# Crystals of the CsCl type and their calculated elastic constant C12, elastic constant C11, density and linear thermal expansion coefficient at 300 K

For 12 crystals of the CsCl type, the elastic constant C12, elastic constant C11, density and linear thermal expansion coefficient at 300 K given here were obtained from PBEsol calculations carried out with VASP.

```
crystal  C12 (GPa)  C11 (GPa)  density (g/cm³)  linear thermal expansion at 300 K (×10⁻⁶/K)
TiFe           108      417.7            6.972                                         7.36
YAl             58       88.3            4.249                                        12.51
LuPd            88      162.1           11.971                                        12.62
NbMo           148      407.9            9.630                                         5.46
HfOs           146      444.3           18.349                                         5.55
BePd           158      261.0            8.742                                        10.81
GaNi           166      198.8            8.991                                        16.77
CaPd            55       78.9            5.817                                        18.35
RbI              6       30.1            4.267                                        53.83
TiBe           103      185.1            3.853                                         7.43
InPd           127      156.5           10.715                                        17.07
LuHg            68      108.6           13.445                                        13.13
```

Of all the crystals in the table, RbI shows the largest linear thermal expansion coefficient at 300 K (53.83 ×10⁻⁶/K) and NbMo the smallest (5.46 ×10⁻⁶/K). The linear thermal expansion coefficient at 300 K and the elastic constant C11 tend to move in opposite directions: where the linear thermal expansion coefficient at 300 K is larger, the elastic constant C11 is mostly lower. The tendency does not hold for every pair. GaNi has the larger linear thermal expansion coefficient at 300 K (16.77 ×10⁻⁶/K against 12.51 ×10⁻⁶/K for YAl), yet its elastic constant C11 of 198.8 GPa is higher than that of YAl, at 88.3 GPa. Although the linear thermal expansion coefficient at 300 K of TiFe (7.36 ×10⁻⁶/K) is almost equal to that of TiBe (7.43 ×10⁻⁶/K), their elastic constants C11 differ markedly, at 417.7 GPa and 185.1 GPa.